Calculated minimum direct gap, volume per atom and density of crystals that contain silicon

The minimum direct gap, volume per atom and density of 12 crystals that contain silicon are shown below. They were computed with GPAW at the r2SCAN level. The mean atomic mass comes from the formula alone, not from the calculations.

| crystal | structure | minimum direct gap (eV) | volume per atom (Å³) | density (g/cm³) | mean atomic mass (u) |
|---|---|---|---|---|---|
| SiPbC2 | P-4m2 | 1.315 | 13.8 | 7.787 | 64.8 |
| FeSi | P2_13 | 0.336 | 10.8 | 6.442 | 42.0 |
| SiGe5N8 | F-43m | 2.485 | 9.6 | 6.191 | 35.9 |
| SiGe9 | Imm2 | 0.679 | 22.6 | 5.014 | 68.2 |
| Si5Ge6Pb | Cm | 0.224 | 22.8 | 4.750 | 65.3 |
| SiGe2 | I-4m2 | 0.735 | 21.9 | 4.377 | 57.8 |
| Y2SiGeO7 | Cm | 5.167 | 13.6 | 4.336 | 35.5 |
| Si2GeSn | R3m | 0.170 | 24.3 | 4.231 | 61.9 |
| HfSi3S8 | C2/m | 0.755 | 18.4 | 3.914 | 43.3 |
| Si6GeSn | R3m | 0.445 | 22.1 | 3.383 | 45.0 |
| Ca6SiSnO2 | P4/mmm | 0.181 | 21.7 | 3.213 | 41.9 |
| K2SiF6 | Fm-3m | 8.614 | 14.3 | 2.844 | 24.5 |

Most crystals with a larger volume per atom also show a higher mean atomic mass. Si6GeSn goes against this tendency when set beside SiPbC2. Its volume per atom is larger (22.1 Å³ against 13.8 Å³). Its mean atomic mass is lower (45.0 u against 64.8 u). The volume per atom of K2SiF6, 14.3 Å³, is larger than the 10.8 Å³ of FeSi. Even so, the mean atomic mass of K2SiF6 is lower, at 24.5 u compared with 42.0 u for FeSi. This is also an exception. The table holds 3 crystals that contain tin. The mean volume per atom is 22.7 Å³ for these and 16.4 Å³ for the rest. The smallest volume per atom is found for SiGe5N8, with 9.6 Å³. The largest is found for Si2GeSn, with 24.3 Å³. The volume per atom is almost equal for SiPbC2 (13.8 Å³) and Y2SiGeO7 (13.6 Å³). The mean atomic mass is not: 64.8 u against 35.5 u.